Calculated elastic constant C12, elastic constant C13 and shear modulus of crystals that contain bismuth

Listed below are 17 crystals that contain bismuth together with their elastic constant C12, elastic constant C13 and shear modulus. These values were obtained from calculations with CHGNet 0.3.0 performed in the chgnet package.

| crystal | structure | C12 (GPa) | C13 (GPa) | shear modulus (GPa) |
|---|---|---|---|---|
| LaScAlBiO6 | R3 | 114.38 | 86.6 | 57 |
| Li2NbBiO6 | R3 | 46.32 | 70.5 | 53 |
| Ba2VBiO6 | P4/mmm | 69.78 | 45.5 | 51 |
| TiAl2BiO6 | R3 | 85.96 | 60.5 | 45 |
| AlFe2BiO6 | R3 | 123.05 | 91.0 | 44 |
| InFe2BiO6 | R3 | 89.95 | 60.2 | 42 |
| LaFe2BiO6 | R3 | 95.70 | 52.4 | 41 |
| ScFe2BiO6 | R3 | 106.37 | 67.6 | 40 |
| ScFeBi2O6 | R3 | 84.59 | 50.7 | 38 |
| ScMn2BiO6 | R3 | 117.83 | 80.0 | 37 |
| Ba2NbBiO6 | P4/mmm | 83.64 | 62.0 | 36 |
| Sc2TiBiO6 | R3 | 116.35 | 97.9 | 34 |
| Fe2RuBiO6 | R3 | 105.11 | 75.5 | 29 |
| LaScRuBiO6 | R3 | 130.61 | 97.1 | 28 |
| FeRuBi2O6 | R3 | 89.64 | 49.4 | 22 |
| La2TiBiO6 | R3 | 90.32 | 55.5 | 15 |
| Bi2TeO2 | I4/mmm | 71.04 | 54.0 | 8 |

In most cases, a higher elastic constant C12 was accompanied by a higher elastic constant C13. An exception to this tendency was LaFe2BiO6: its elastic constant C12 was higher than that of Li2NbBiO6 (95.70 GPa against 46.32 GPa), yet its elastic constant C13 was lower (52.4 GPa against 70.5 GPa). Separating the 6 crystals that contain scandium from the others gave a mean elastic constant C12 of 111.69 GPa for the former and 86.41 GPa for the latter.